## Table of volume per atom and density for crystals of space group P4/mmm that contain selenium

Calculated volume per atom and density are given here for 17 crystals of space group P4/mmm that contain selenium. The method is PBE, and the program is VASP 6.6.1. The column of mean atomic mass needs no calculation. The formula fixes it.

| crystal | mean atomic mass (u) | volume per atom (Å³) | density (g/cm³) |
|---|---|---|---|
| K4SeS | 45 | 36.7 | 2.0 |
| SrLi4Se2Br2 | 48 | 26.1 | 3.1 |
| W2SeO9 | 49 | 13.7 | 6.0 |
| MnCrSe2 | 66 | 19.2 | 5.7 |
| NaSc2AgSe4 | 67 | 21.7 | 5.1 |
| BaSnSeO2 | 73 | 20.2 | 6.0 |
| Zn3SnSe4 | 79 | 21.5 | 6.1 |
| BaSrTi2Se6 | 79 | 25.8 | 5.1 |
| AgAsSe2 | 85 | 21.4 | 6.6 |
| KZr2BiSe6 | 90 | 29.0 | 5.2 |
| GaTlSeS | 96 | 23.5 | 6.8 |
| AgSbSe2 | 97 | 24.0 | 6.7 |
| HfSnSe4 | 102 | 25.2 | 6.7 |
| Yb2SeS | 114 | 24.2 | 7.8 |
| Cd2Sn2Te3Se | 116 | 29.5 | 6.5 |
| Sn2Pb2Te3Se | 139 | 33.0 | 7.0 |
| Pb4Te2SeS | 149 | 32.1 | 7.7 |

The density is highest for Yb2SeS (7.8 g/cm³). It is lowest for K4SeS (2.0 g/cm³). A higher mean atomic mass mostly goes with a higher density. This is a tendency, not a strict rule. The tendency fails for BaSrTi2Se6 and W2SeO9. The mean atomic mass is 79 u for BaSrTi2Se6 and 49 u for W2SeO9. The density is 5.1 g/cm³ for BaSrTi2Se6 and 6.0 g/cm³ for W2SeO9, so that of BaSrTi2Se6 is lower. Each atom of BaSrTi2Se6 occupies 25.8 Å³. Each atom of W2SeO9 occupies 13.7 Å³. This is why BaSrTi2Se6 is less dense, even with heavier atoms. Density is the mean atomic mass divided by the volume per atom.